### Calculated longitudinal speed of sound, maximum zone-centre phonon frequency without LO shift and Young's modulus of crystals that contain potassium

I calculated longitudinal speed of sound, maximum zone-centre phonon frequency without LO shift and Young's modulus for 16 crystals that contain potassium with PET-OMAD-S, using UPET 0.3.1. The results are collected in the table below.

| crystal | longitudinal speed of sound (km/s) | max. phonon at Γ, no LO shift (cm⁻¹) | Young's modulus (GPa) |
|---|---|---|---|
| KZnP (P6_3/mmc) | 4.848 | 321.93 | 65 |
| KCu4S3 (P4/mmm) | 3.897 | 287.75 | 47 |
| KBiS2 (R-3m) | 3.848 | 246.41 | 61 |
| KLi2Sb (Heusler) | 3.758 | 247.96 | 37 |
| K5PS4Cl2 (Amm2) | 3.599 | 533.85 | 21 |
| K5Br2Cl3 (R-3m) | 3.521 | 183.89 | 23 |
| KIn6Cu4 (P-6m2) | 3.474 | 173.83 | 64 |
| KZn4As3 (P4/mmm) | 3.358 | 224.57 | 43 |
| K3Cu3As2 (R-3m) | 3.338 | 290.62 | 35 |
| K2As4S7 (C2/c) | 3.245 | 379.92 | 26 |
| K2LiSb (Cmcm) | 3.225 | 444.36 | 21 |
| KNaAl2Te4 (I422) | 3.020 | 331.59 | 34 |
| K3Cu3Sb2 (R-3m) | 2.884 | 250.26 | 27 |
| K2AuSb (Cmcm) | 2.355 | 181.47 | 21 |
| CsKIBr (P4mm) | 2.293 | 90.35 | 15 |
| K2PtBr4 (P4/mmm) | 2.211 | 233.93 | 17 |

Of all the crystals, KZnP has the highest Young's modulus, at 65 GPa, and CsKIBr has the lowest, at 15 GPa. On the whole, a higher Young's modulus goes with a higher longitudinal speed of sound in this table. KNaAl2Te4 and K5PS4Cl2 are an exception. KNaAl2Te4 has the higher Young's modulus (34 GPa against 21 GPa). Yet its longitudinal speed of sound is lower, at 3.020 km/s against 3.599 km/s. Averaged over the 3 crystals that contain bromine, the Young's modulus is 18 GPa, against 39 GPa for the remaining ones. A pair with similar Young's modulus but distinct longitudinal speed of sound is KZnP (65 GPa, 4.848 km/s) and KIn6Cu4 (64 GPa, 3.474 km/s).